Here are 9 films that contain phosphorus, each with its density of states near the Fermi level and work function as calculated by r2SCAN. The calculations were run in the unnamed plane-wave code. These calculations start from structures that had already been relaxed, using PBEsol rather than the method applied here.

| crystal | crystal structure | film | DOS within 0.2 eV of the Fermi level (states/eV per atom) | work function (eV) |
|---|---|---|---|---|
| LaIrP(110) | I4_1md | 4.4 Å | 0.6 | 2.821 |
| MgNi2P(100) | Pnma | 6.4 Å | 0.3 | 3.501 |
| NiBiP(100) | Pca2_1 | 9.0 Å | 0.4 | 4.198 |
| Mo3P2C(10-10) | R32 | 4.7 Å | 0.6 | 4.317 |
| TaWMoP3(11-20) | P3m1 | 9.7 Å | 0.6 | 4.429 |
| LuNi4P2(001) | P4_2/mnm | 7.1 Å | 0.8 | 4.440 |
| AlB2AsP2(11-20) | P3m1 | 10.0 Å | 0.1 | 4.616 |
| Mn2PtRuP2(100) | Pmn2_1 | 5.4 Å | 0.6 | 4.619 |
| Ni2AsP(11-20) | P-6m2 | 8.7 Å | 0.5 | 5.135 |

Knowing the work function of a crystal here tells us little about its density of states near the Fermi level. The highest density of states near the Fermi level belongs to LuNi4P2(001) (0.8 states/eV per atom), while AlB2AsP2(11-20) has the lowest (0.1 states/eV per atom). AlB2AsP2(11-20) and Mn2PtRuP2(100) are a near match in work function (4.616 eV and 4.619 eV) but not in density of states near the Fermi level, which is 0.1 states/eV per atom for AlB2AsP2(11-20) and 0.6 states/eV per atom for Mn2PtRuP2(100).